## Results for crystals that contain neodymium: net spin moment per atom outside the frozen 4f shells and band gap on the k-point mesh

Listed in the table are the net spin moment per atom outside the frozen 4f shells and band gap on the k-point mesh of 8 crystals that contain neodymium, computed with r2SCAN using the VASP code. Before these calculations, the structures had been relaxed with another method, PBE+U. Zero stands for any gap under 0.1 eV.

| crystal | structure | net moment per atom, without frozen 4f (μB) | gap on the k-point mesh (eV) |
|---|---|---|---|
| NdMn7O12 | Im-3 | 1.40 | 0.00 |
| NdV4Mn3O12 | C2/m | 0.20 | 0.00 |
| Ba2NdFe3O7 | Fmmm | 0.08 | 0.11 |
| Nd2NiRuO6 | P2_1/c | 0.00 | 0.39 |
| SrNd3Ni2O8 | Amm2 | 0.21 | 0.56 |
| NdVPb2O6 | C2/c | 0.00 | 1.25 |
| La3NdCr4O12 | Pm | 0.00 | 2.33 |
| K3NdV2O8 | P2_1/m | 0.00 | 3.76 |

Crystals with a larger band gap on the k-point mesh tend to have a smaller net spin moment per atom outside the frozen 4f shells, although the trend is not strict. Look at SrNd3Ni2O8 and Ba2NdFe3O7 to see that the rule is not strict: SrNd3Ni2O8 has a larger band gap on the k-point mesh (0.56 eV against 0.11 eV), but a larger net spin moment per atom outside the frozen 4f shells (0.21 μB against 0.08 μB).